For each of 11 point defects in crystals that contain cobalt, the workflow calculated the maximum atomic spin moment, maximum shift of a host atom and gap between filled and empty levels with PBE, using the unnamed plane-wave code. The results are collected in the following table.

| crystal | crystal structure | defect | max. spin moment of an atom (μB) | max. shift of a host atom (Å) | gap between filled and empty levels (eV) |
|---|---|---|---|---|---|
| MgCo2O4 | spinel | Co vacancy, cell of 27 atoms | 0.4 | 0.296 | 0.127 |
| CoCO3 | R-3c | O vacancy, cell of 39 atoms | 2.5 | 0.531 | 0.366 |
| ZrCoBi | half-Heusler | Bi-on-Zr antisite, cell of 48 atoms | 0.2 | 0.065 | 0.044 |
| CoCl2 | – | Cl vacancy, sheet, cell of 35 atoms | 2.5 | 0.275 | 0.000 |
| TiCoSb | half-Heusler | Ti vacancy, cell of 23 atoms | 0.5 | 0.025 | 0.000 |
| NaCo5O3F5 | Cm | Co vacancy (next to 4 F and 2 O), cell of 27 atoms | 2.5 | 0.417 | 0.000 |
| Ba2CoH6O6 | P2_1/c | H vacancy (site 1 of 3), cell of 29 atoms | 2.5 | 0.385 | 0.215 |
| LiCoO2 | R-3m | Co-on-Li antisite, +2% biaxial strain in the (0001) plane, cell of 28 atoms | 1.8 | 0.055 | 0.189 |
| MgCoO2 | Pmn2_1 | Co vacancy, cell of 31 atoms | 2.4 | 0.365 | 0.000 |
| Na2CoSnO4 | C2/m | O vacancy (next to 2 Co, 3 Na and 1 Sn), cell of 31 atoms | 2.5 | 0.223 | 0.405 |
| Cs2CoNiCl6 | P-3m1 | Cl vacancy, cell of 29 atoms | 2.5 | 0.212 | 0.068 |

Within this set of crystals, the gap between filled and empty levels does not depend on the maximum atomic spin moment in any evident manner. If the crystals that contain oxygen are taken separately, their 7 values of gap between filled and empty levels average 0.186 eV, whereas the others average 0.028 eV.